**Table of work function, mean nearest-neighbour distance, surface energy and density of states near the Fermi level for films with (110) faces**

We calculate the work function, mean nearest-neighbour distance, surface energy and density of states near the Fermi level of 21 films with (110) faces with PBEsol, using Quantum ESPRESSO 7.5, and collect the results below.

<table>
<tr><th>crystal</th><th>crystal structure</th><th>film</th><th>work function (eV)</th><th>mean nearest-neighbour distance (Å)</th><th>surface energy (J/m²)</th><th>DOS within 0.2 eV of the Fermi level (states/eV per atom)</th></tr>
<tr><td>AlCu(110)</td><td>P4/mmm</td><td>15.8 Å</td><td>4.579</td><td>2.567</td><td>1.3</td><td>0.30</td></tr>
<tr><td>Li2MgTl(110)</td><td>Heusler</td><td>7.1 Å</td><td>3.680</td><td>2.825</td><td>0.7</td><td>0.37</td></tr>
<tr><td>CoRuSi2(110)</td><td>P4/mmm</td><td>8.1 Å</td><td>4.789</td><td>2.354</td><td>1.4</td><td>0.39</td></tr>
<tr><td>Mn2PdPt(110)</td><td>Pmmm</td><td>6.6 Å</td><td>4.686</td><td>2.615</td><td>1.6</td><td>0.52</td></tr>
<tr><td>Li3Cd(110)</td><td>Fm-3m</td><td>7.0 Å</td><td>3.494</td><td>2.755</td><td>0.7</td><td>0.58</td></tr>
<tr><td>Ta2NbRu3(110)</td><td>P4/mmm</td><td>8.6 Å</td><td>4.633</td><td>2.612</td><td>2.5</td><td>0.62</td></tr>
<tr><td>Ni2AuSn(110)</td><td>Heusler</td><td>8.6 Å</td><td>4.860</td><td>2.591</td><td>1.2</td><td>0.63</td></tr>
<tr><td>Al4Ni3(110)</td><td>C2/m</td><td>3.6 Å</td><td>4.359</td><td>2.356</td><td>1.8</td><td>0.63</td></tr>
<tr><td>ZrAlCu2(110)</td><td>Heusler</td><td>6.6 Å</td><td>4.373</td><td>2.639</td><td>1.9</td><td>0.64</td></tr>
<tr><td>CoSi2(110)</td><td>P4/mmm</td><td>3.8 Å</td><td>4.907</td><td>2.283</td><td>1.7</td><td>0.64</td></tr>
<tr><td>FeSi2(110)</td><td>fluorite</td><td>5.7 Å</td><td>4.863</td><td>2.274</td><td>1.8</td><td>0.69</td></tr>
<tr><td>AlRe2B2(110)</td><td>Cmmm</td><td>5.9 Å</td><td>4.943</td><td>2.046</td><td>3.1</td><td>0.81</td></tr>
<tr><td>TiVSi4(110)</td><td>F222</td><td>6.1 Å</td><td>4.258</td><td>2.436</td><td>2.7</td><td>0.82</td></tr>
<tr><td>RuO2(110)</td><td>Pa-3</td><td>3.4 Å</td><td>5.216</td><td>1.878</td><td>1.6</td><td>0.83</td></tr>
<tr><td>TiIn(110)</td><td>P4/mmm</td><td>10.5 Å</td><td>4.168</td><td>2.901</td><td>1.4</td><td>0.99</td></tr>
<tr><td>MnGaCo2(110)</td><td>Heusler</td><td>8.0 Å</td><td>4.795</td><td>2.395</td><td>2.5</td><td>1.00</td></tr>
<tr><td>LaAu(110)</td><td>CsCl type</td><td>5.3 Å</td><td>2.801</td><td>2.996</td><td>0.8</td><td>1.16</td></tr>
<tr><td>Co(110)</td><td>fcc</td><td>6.1 Å</td><td>4.616</td><td>2.357</td><td>2.9</td><td>1.18</td></tr>
<tr><td>ScCd(110)</td><td>CsCl type</td><td>12.3 Å</td><td>3.940</td><td>3.001</td><td>1.3</td><td>1.23</td></tr>
<tr><td>Ta(110)</td><td>bcc</td><td>9.3 Å</td><td>4.902</td><td>2.760</td><td>2.6</td><td>1.28</td></tr>
<tr><td>La(110)</td><td>fcc</td><td>10.9 Å</td><td>2.889</td><td>3.535</td><td>0.9</td><td>1.52</td></tr>
</table>

La(110) tops the table in mean nearest-neighbour distance with 3.535 Å. RuO2(110) sits at the bottom with 1.878 Å. The mean nearest-neighbour distance and the work function mostly move in opposite directions across the table. One exception is Ta(110) compared with Al4Ni3(110). Its mean nearest-neighbour distance is larger (2.760 Å against 2.356 Å), while its work function is larger (4.902 eV against 4.359 eV).